A table of maximum zone-centre phonon frequency without LO shift, Young's modulus and elastic constant C33 for crystals that contain aluminium

Calculations with PET-OMat-S in UPET provide the maximum zone-centre phonon frequency without LO shift, Young's modulus and elastic constant C33 of the 19 crystals that contain aluminium gathered in the table below.

| crystal | max. phonon at Γ, no LO shift (cm⁻¹) | Young's modulus (GPa) | C33 (GPa) |
|---|---|---|---|
| Na2Al2SiAs (P4mm) | 327 | 42.6 | 56 |
| Al2CuAg (P4/mmm) | 302 | 56.2 | 107 |
| SrAlSn (P-6m2) | 323 | 66.8 | 63 |
| Al2NiAu (P3m1) | 367 | 89.5 | 222 |
| Al6SbAs5 (P3m1) | 372 | 92.9 | 130 |
| Al3CoAgPt (P4mm) | 350 | 95.9 | 158 |
| NbCr2AlS6 (R3) | 367 | 117.3 | 106 |
| AlCo2Pt (I4/mmm) | 292 | 154.2 | 166 |
| Al10CoW (R-3) | 406 | 154.3 | 233 |
| ZnAl3Ni4 (P4/mmm) | 357 | 156.0 | 185 |
| Ta2AlCu (P4/mmm) | 317 | 160.5 | 209 |
| TiAl5Ir (P4/mmm) | 362 | 163.6 | 207 |
| Al2Ni3Cu3 (P-4m2) | 319 | 165.1 | 187 |
| V2Al (P4_2/mnm) | 451 | 169.3 | 216 |
| Al6Cu3PtRu2 (P4/mmm) | 403 | 178.6 | 207 |
| AlCoRu (I4mm) | 332 | 235.4 | 239 |
| TiAlWC (P6_3mc) | 670 | 277.9 | 331 |
| Al3Ga4N7 (R3m) | 778 | 281.8 | 391 |
| Sc2AlGaN4 (R3m) | 696 | 308.4 | 446 |

A tendency can be seen between the two properties, in that a higher elastic constant C33 usually comes with a higher Young's modulus. The tendency does not hold everywhere. Compared with ZnAl3Ni4, Al2NiAu has the higher elastic constant C33 (222 GPa against 185 GPa) but a Young's modulus that is lower, 89.5 GPa against 156.0 GPa. The highest Young's modulus in the table belongs to Sc2AlGaN4 and the lowest to Na2Al2SiAs, the two values being 308.4 GPa and 42.6 GPa.